# Calculated longitudinal speed of sound, volume per atom and linear thermal expansion coefficient at 300 K of crystals of space group P-3m1

Calculated values of longitudinal speed of sound, volume per atom and linear thermal expansion coefficient at 300 K follow for 8 crystals of space group P-3m1. Method: PET-OMAD-S. Program: UPET 0.3.1.

\begin{tabular}{lrrr}
\hline
crystal & longitudinal speed of sound (km/s) & volume per atom (Å³) & linear thermal expansion at 300 K (×10⁻⁶/K) \\
\hline
Sc2AlNi3 & 5.635 & 14.031 & 13.8 \\
ZnBe2Cu3 & 5.353 & 10.522 & 15.8 \\
Sc3Au2Rh & 4.229 & 17.973 & 11.8 \\
In3Pd2 & 3.994 & 19.628 & 15.3 \\
Y3Cu2Au & 3.961 & 20.926 & 13.4 \\
SrCd2As2 & 3.820 & 25.034 & 14.8 \\
Y3CuAu2 & 3.723 & 21.685 & 13.6 \\
BaSr2Hg3 & 2.513 & 31.503 & 25.4 \\
\hline
\end{tabular}

Broadly, as the longitudinal speed of sound rises here, the volume per atom falls. Sc2AlNi3 goes against this. Its longitudinal speed of sound is higher than that of ZnBe2Cu3 (5.635 km/s against 5.353 km/s), yet its volume per atom is larger (14.031 Å³ against 10.522 Å³). BaSr2Hg3 has the largest volume per atom in the table, at 31.503 Å³, and ZnBe2Cu3 the smallest, at 10.522 Å³.